Calculated minimum direct gap, ionisation energy and electron affinity of films with (010) faces

Calculations with HSE06, carried out in VASP, gave the minimum direct gap, ionisation energy and electron affinity of 10 films with (010) faces shown in the table. Prior to these calculations, the structures were relaxed with PBE.

| crystal | crystal structure | film | minimum direct gap (eV) | ionisation energy (eV) | electron affinity (eV) |
|---|---|---|---|---|---|
| TiO2(010) | Pbca | 13.9 Å | 3.769 | 8.8 | 5.036 |
| MgTi2O5(010) | Cmcm | 9.8 Å | 4.353 | 8.7 | 4.552 |
| SiGeO4(010) | P2_12_12 | 9.4 Å | 4.917 | 8.7 | 3.815 |
| GeSnO4(010) | Cmmm | 10.0 Å | 2.290 | 8.3 | 6.109 |
| TaVO5(010) | P2_1/m | 9.4 Å | 2.670 | 7.5 | 4.852 |
| AlIn4As5(010) | Cm | 4.3 Å | 2.320 | 5.6 | 3.315 |
| AlGa2SbAs2(010) | Cm | 8.4 Å | 1.779 | 5.3 | 3.716 |
| GaIn2Sb2As(010) | Imm2 | 6.7 Å | 0.853 | 5.0 | 4.383 |
| Ga3SbP2(010) | Imm2 | 18.2 Å | 1.384 | 4.9 | 3.773 |
| Na2S(010) | Pnma | 4.3 Å | 2.388 | 3.8 | 1.424 |

With 6.109 eV, GeSnO4(010) showed the largest electron affinity of all entries. At the other end, the electron affinity of Na2S(010) was 1.424 eV. On the whole, the electron affinity and the ionisation energy rose together: crystals whose electron affinity was larger mostly also had a higher ionisation energy. An exception was TaVO5(010), whose electron affinity of 4.852 eV exceeded the 3.815 eV of SiGeO4(010), while its ionisation energy of 7.5 eV was lower than the 8.7 eV of SiGeO4(010). A further exception was found for GaIn2Sb2As(010) and AlIn4As5(010). Although the electron affinity of GaIn2Sb2As(010) was larger (4.383 eV vs. 3.315 eV), its ionisation energy of 5.0 eV was lower than the 5.6 eV of AlIn4As5(010). A similar electron affinity did not imply a similar ionisation energy: SiGeO4(010) (3.815 eV) and Ga3SbP2(010) (3.773 eV) had values of ionisation energy of 8.7 eV and 4.9 eV, respectively. The mean electron affinity was 4.873 eV among the 5 crystals that contain oxygen and 3.322 eV among those that did not.